Band gap on the k-point mesh and net spin moment per atom computed for crystals of space group Pnnm

Using VASP 6.6.1 at the PBE+U level, we obtain the band gap on the k-point mesh and net spin moment per atom for 8 crystals of space group Pnnm. The table below summarizes them. Zero stands for any gap under 0.1 eV.

| crystal | gap on the k-point mesh (eV) | net moment per atom (μB) |
|---|---|---|
| Gd3Ag2P4 | 0.00 | 2.346 |
| Li2Gd3Au7Sn2 | 0.00 | 1.564 |
| Sr2GdAu8Sn3 | 0.00 | 0.520 |
| CoHg2F6 | 0.24 | 0.333 |
| K3VB2O6 | 1.72 | 0.167 |
| MnNi2B2O6 | 3.02 | 0.000 |
| Al2Ni3O6 | 2.47 | 0.000 |
| Gd4Se3N2 | 1.03 | 0.000 |

If we separate the 3 crystals that contain oxygen from the rest, their mean band gap on the k-point mesh is 2.40 eV, against 0.25 eV for the remainder. A larger net spin moment per atom tends to go with a smaller band gap on the k-point mesh in this table. Compare K3VB2O6 with Gd4Se3N2. The net spin moment per atom of K3VB2O6 is larger (0.167 μB against 0.000 μB), while its band gap on the k-point mesh is larger (1.72 eV against 1.03 eV).